Crystals that contain palladium: band gaps

For this report, 7 crystals that contain palladium were studied. Their band gaps, as calculated with WC in SIESTA 5.4.2, are shown in the table. For the relaxation of the crystal structures, PBEsol was used, a different method from the one behind these values. The mean atomic mass does not come from the calculations, since it is fixed by the chemical formula.

\begin{tabular}{lrrr}
\hline
crystal & structure & mean atomic mass (u) & band gap (eV) \\
\hline
Ni6PdPt & P4/mmm & 82 & 0.0 \\
K4PdPtC4 & P-3m1 & 51 & 1.2 \\
Na4PdPtC4 & P-3m1 & 44 & 0.5 \\
Cs4PdPtC4 & P-3m1 & 88 & 1.5 \\
In4Cu7Pd & P-3m1 & 84 & 0.0 \\
Rb4PdPtC4 & P-3m1 & 69 & 1.4 \\
FeNiPdPt & P4/mmm & 104 & 0.0 \\
\hline
\end{tabular}

Comparing the mean atomic mass with the band gap does not show a clear pattern in this table. For Na4PdPtC4 0.5 eV, K4PdPtC4 1.2 eV, Rb4PdPtC4 1.4 eV, Cs4PdPtC4 1.5 eV, where only one element is replaced by the next one down its group, the band gap goes up with each step.

Measured band gaps are usually larger than the ones calculated with WC.